The following 19 films with (010) faces were calculated with PBEsol in GPAW, and the table reports their density of states near the Fermi level, surface energy and work function.

| crystal | crystal structure | film | DOS within 0.2 eV of the Fermi level (states/eV per atom) | surface energy (J/m²) | work function (eV) |
|---|---|---|---|---|---|
| NbMo(010) | Cmmm | 4.5 Å | 1.290 | 2.754 | 4.584 |
| Fe2Co2NiPt(010) | Amm2 | 7.3 Å | 1.050 | 2.696 | 4.838 |
| Ca2ZnAg(010) | Amm2 | 6.1 Å | 0.891 | 0.749 | 3.308 |
| NbMo5(010) | Cmmm | 8.9 Å | 0.871 | 2.997 | 4.640 |
| WP2(010) | Cmc2_1 | 5.6 Å | 0.802 | 1.657 | 5.056 |
| Co4SiGe3(010) | Cm | 9.1 Å | 0.792 | 1.992 | 4.927 |
| TiNbGe2(010) | Cmmm | 7.0 Å | 0.770 | 1.320 | 4.045 |
| CrSb2(010) | Pnnm | 13.5 Å | 0.766 | 1.054 | 4.601 |
| Ir3RuO8(010) | Cmmm | 9.5 Å | 0.734 | 1.772 | 5.899 |
| VWSi3Ge(010) | Amm2 | 9.0 Å | 0.731 | 2.253 | 4.362 |
| PtRhO4(010) | Cmmm | 6.4 Å | 0.656 | 1.103 | 6.603 |
| ZrHf2TiN4(010) | C2/m | 4.7 Å | 0.617 | 3.074 | 3.445 |
| AlCuAg2(010) | Cm | 4.4 Å | 0.508 | 1.451 | 4.379 |
| Zr2HfCN2(010) | Imm2 | 4.6 Å | 0.468 | 1.837 | 2.468 |
| CoNiSi2(010) | Pmc2_1 | 17.3 Å | 0.421 | 3.314 | 4.256 |
| NiPdSiGe(010) | P2_1/m | 5.2 Å | 0.413 | 1.591 | 4.546 |
| Zr2Ti2NbN5(010) | Immm | 6.6 Å | 0.368 | 1.475 | 2.637 |
| Pt6Te5S(010) | Cm | 11.7 Å | 0.360 | 1.030 | 4.880 |
| Si3Sn2C(010) | Imm2 | 17.7 Å | 0.232 | 1.136 | 4.440 |

In this set of crystals, the surface energy shows no clear dependence on the density of states near the Fermi level. Of all entries, CoNiSi2(010) shows the highest surface energy (3.314 J/m²). At the other end stands Ca2ZnAg(010), with 0.749 J/m².